# A table of maximum atomic spin moment, outward shift of the neighbours and defect formation energy for point defects in crystals that contain sulfur

Unnamed-code calculations at the rVV10 level supplied the maximum atomic spin moment, outward shift of the neighbours and defect formation energy of the 9 point defects in crystals that contain sulfur collected here.

| crystal | crystal structure | defect | max. spin moment of an atom (μB) | mean outward shift of neighbours (Å) | defect formation energy (eV) |
|---|---|---|---|---|---|
| WMoSe3S | Pmn2_1 | Mo-on-S antisite, cell of 24 atoms | 1.37 | −0.04 | 5.3 |
| WMoSe2S2 | P3m1 | Mo-on-Se antisite (next to 3 Mo), −1.5% biaxial strain in the (0001) plane, cell of 24 atoms | 1.52 | −0.02 | 4.1 |
| CrPS4 | C2/m | Cr vacancy, cell of 35 atoms | 2.53 | 0.10 | 3.5 |
| Mo2TeS3 | P3m1 | Mo-on-Te antisite, cell of 24 atoms | 1.27 | −0.06 | 3.3 |
| CrSBr | Pmmn | S vacancy, cell of 35 atoms | 2.98 | 0.09 | 3.0 |
| NiPS3 | C2/m | S-on-Ni antisite, cell of 30 atoms | 1.20 | 0.21 | 2.7 |
| GaNiS2Br2 | Pmm2 | Ni vacancy, cell of 23 atoms | 0.00 | 0.18 | 2.2 |
| P2S7 | P-1 | P vacancy (site 1 of 2), cell of 35 atoms | 0.29 | −0.36 | 1.8 |
| NbVMo2S8 | P-6m2 | Nb-on-Mo antisite, cell of 36 atoms | 0.77 | 0.04 | −0.5 |

As a rule, though not without exceptions, the maximum atomic spin moment is larger where the defect formation energy is higher. The rule does not hold for every pair. The Mo-on-S antisite in WMoSe3S has a higher defect formation energy than the S vacancy in CrSBr (5.3 eV against 3.0 eV), yet a smaller maximum atomic spin moment (1.37 μB against 2.98 μB).

The Ni vacancy in GaNiS2Br2 and the Nb-on-Mo antisite in NbVMo2S8 likewise do not follow the rule. The defect formation energy of the Ni vacancy in GaNiS2Br2 is 2.2 eV and thus higher than that of the Nb-on-Mo antisite in NbVMo2S8 at −0.5 eV, whereas the maximum atomic spin moment of the Ni vacancy in GaNiS2Br2, 0.00 μB, is smaller than that of the Nb-on-Mo antisite in NbVMo2S8, 0.77 μB. At the top stands the S vacancy in CrSBr, whose maximum atomic spin moment of 2.98 μB is the largest in the table. At the other end lies the Ni vacancy in GaNiS2Br2, at 0.00 μB. The defects are neutral, and their energies refer to atoms exchanged with the pure elements.